# Crystals that contain bismuth, with calculated elastic constant C13 and c-axis thermal expansion coefficient at 300 K

Calculations with PET-OMAD-S in UPET gave the elastic constant C13 and c-axis thermal expansion coefficient at 300 K of 17 crystals that contain bismuth, which are collected in the table.

```
crystal            C13 (GPa)  c-axis thermal expansion coefficient at 300 K (×10⁻⁶/K)
BaLiBi (P6_3/mmc)         17                                                   -20.10
PtBi (NiAs type)          80                                                    -6.21
Sr2CaBi2 (P-3m1)          20                                                    -5.21
CoBi (NiAs type)          84                                                     0.50
RhBi (NiAs type)          92                                                     7.66
KCdBi (P4/nmm)            12                                                     8.49
Ca2Bi (I4/mmm)            15                                                    11.05
Sr2Bi (I4/mmm)            12                                                    11.52
CsBiS2 (R-3m)             27                                                    22.17
K3Bi (P6_3/mmc)            3                                                    22.55
CaMg2Bi2 (P-3m1)          19                                                    27.08
RbBiS2 (R-3m)             26                                                    33.10
LiBiSe2 (R-3m)            24                                                    33.16
NaBiS2 (R-3m)             25                                                    34.79
Mg3Bi2 (P-3m1)            23                                                    35.75
KSnBi (P6_3mc)            12                                                    54.10
CsBiSe2 (R-3m)            24                                                    99.43
```

No clear connection between the elastic constant C13 and the c-axis thermal expansion coefficient at 300 K is apparent in these data. Of all entries, CsBiSe2 has the largest c-axis thermal expansion coefficient at 300 K (99.43 ×10⁻⁶/K) and BaLiBi the smallest (-20.10 ×10⁻⁶/K).